Crystals of space group P6_3/mmc, calculated phonon-limited resistivity at 300 K and maximum zone-centre phonon frequency without LO shift

The table lists phonon-limited resistivity at 300 K and maximum zone-centre phonon frequency without LO shift for 13 crystals of space group P6_3/mmc, calculated with r2SCAN in the unnamed code.

| crystal | resistivity from phonons at 300 K (μΩ cm) | max. phonon at Γ, no LO shift (cm⁻¹) |
|---|---|---|
| Sc2In | 65 | 233 |
| Rh | 8 | 245 |
| Cu | 2 | 259 |
| Ni3Sb | 17 | 260 |
| Ti2Ga | 62 | 305 |
| Sc2Al | 70 | 309 |
| Ti2SnC | 14 | 609 |
| Ti2AlB | 31 | 620 |
| Nb2InC | 24 | 625 |
| Ti2InC | 12 | 632 |
| Nb2AlC | 16 | 634 |
| Ti2AlC | 11 | 650 |
| Ti3GeC2 | 17 | 676 |

The maximum zone-centre phonon frequency without LO shift does not follow the phonon-limited resistivity at 300 K in any clear way here. Split by whether they contain carbon, the crystals give mean phonon-limited resistivity at 300 K values of 16 μΩ cm (6 crystals) and 36 μΩ cm (the rest). Sc2Al has the highest phonon-limited resistivity at 300 K in the table, 70 μΩ cm, and Cu the lowest, 2 μΩ cm.